**Results for point defects in crystals that contain tellurium: density of states near the Fermi level and defect formation energy**

Using VASP with PBEsol, I calculated the density of states near the Fermi level and defect formation energy of 15 point defects in crystals that contain tellurium, as listed below.

```
crystal     crystal structure                                             defect  DOS within 0.4 eV of the Fermi level (states/eV per atom)  defect formation energy (eV)
LuTe2                  P4/nmm                  Lu interstitial, cell of 25 atoms                                                      0.355                           5.4
Mo4Te6SeS                   –  Te vacancy (site 3 of 6), sheet, cell of 23 atoms                                                      0.392                           1.7
Nb3Te4                 P6_3/m         Te vacancy (6-fold site), cell of 27 atoms                                                      0.414                           2.0
NbRe3Te4S4                R3m                 S-on-Re antisite, cell of 24 atoms                                                      0.394                           2.6
TiZnTe4                  P2/m                       Zn vacancy, cell of 23 atoms                                                      0.542                           0.8
PdTe                   P4_2/m                  Pd interstitial, cell of 33 atoms                                                      0.392                           0.6
CdSnTeSe                  R3m                       Se vacancy, cell of 27 atoms                                                      0.250                           2.0
Y2TeSe                   R-3m                       Se vacancy, cell of 27 atoms                                                      0.530                           4.3
Ir3Te4Se4                 P-1  Ir-on-Te antisite (site 2 of 2), cell of 33 atoms                                                      0.400                           2.4
Pt2TeSe2S                  Cm                       Te vacancy, cell of 35 atoms                                                      0.315                           1.9
GaIn2Te2Se               P3m1        In vacancy (next to 6 Te), cell of 23 atoms                                                      0.380                           0.4
PtTeSe                   P3m1                Pt-on-Te antisite, cell of 27 atoms                                                      0.316                           1.4
Ga2FeTe4                P-42m                  Fe interstitial, cell of 29 atoms                                                      0.535                           0.8
InAgTeS                   R3m                Ag-on-Te antisite, cell of 28 atoms                                                      0.325                           0.9
BiSb3Te6                   Cm  Bi-on-Sb antisite (site 3 of 3), cell of 30 atoms                                                      0.176                          −0.2
```

The lowest density of states near the Fermi level belonged to the Bi-on-Sb antisite in BiSb3Te6 (0.176 states/eV per atom) and the highest density of states near the Fermi level to the Zn vacancy in TiZnTe4 (0.542 states/eV per atom). I could not see any clear link between the density of states near the Fermi level and the defect formation energy in these results. A close pair in density of states near the Fermi level was the Se vacancy in Y2TeSe and the Fe interstitial in Ga2FeTe4, at 0.530 states/eV per atom and 0.535 states/eV per atom. Their defect formation energy was not close at all: 4.3 eV and 0.8 eV.